### Crystals of two elements, calculated density, mean nearest-neighbour distance and density of states near the Fermi level

We ran vdW-DF3-opt2 calculations in Quantum ESPRESSO 7.5 for 14 crystals of two elements and report their density, mean nearest-neighbour distance and density of states near the Fermi level in the following table.

```
crystal   structure  density (g/cm³)  mean nearest-neighbour distance (Å)  DOS within 0.2 eV of the Fermi level (states/eV per atom)
AlPt3    Cu3Au type             17.1                                2.758                                                       0.69
Ta3C2         P-3m1             14.8                                2.177                                                       0.56
AgPd3        I4/mmm             11.5                                2.774                                                       1.41
GaCo      CsCl type              9.2                                2.470                                                       0.72
HfTe2     CdI2 type              8.1                                2.879                                                       0.29
Nb3C2         P-3m1              7.8                                2.172                                                       0.57
LiPd      CsCl type              7.3                                2.564                                                       0.34
Zr3C2         P-3m1              6.4                                2.279                                                       0.51
AlNi      CsCl type              6.0                                2.489                                                       0.41
VB             Cmcm              5.7                                2.006                                                       0.31
BP        NiAs type              3.3                                2.184                                                       0.28
Nb2S5          C2/m              2.8                                2.291                                                       0.11
MgB2         P6/mmm              2.7                                2.011                                                       0.23
Si5C          I-4m2              2.5                                2.173                                                       0.05
```

As a rule, the density tends to be higher where the density of states near the Fermi level is higher. Against the tendency, the density of Zr3C2 is lower than that of HfTe2 (6.4 g/cm³ against 8.1 g/cm³), even though Zr3C2 has the higher density of states near the Fermi level (0.51 states/eV per atom against 0.29 states/eV per atom). Likewise, AgPd3 has a higher density of states near the Fermi level than AlPt3, at 1.41 states/eV per atom compared with 0.69 states/eV per atom, and still its density is lower, with 11.5 g/cm³ for AgPd3 against 17.1 g/cm³ for AlPt3.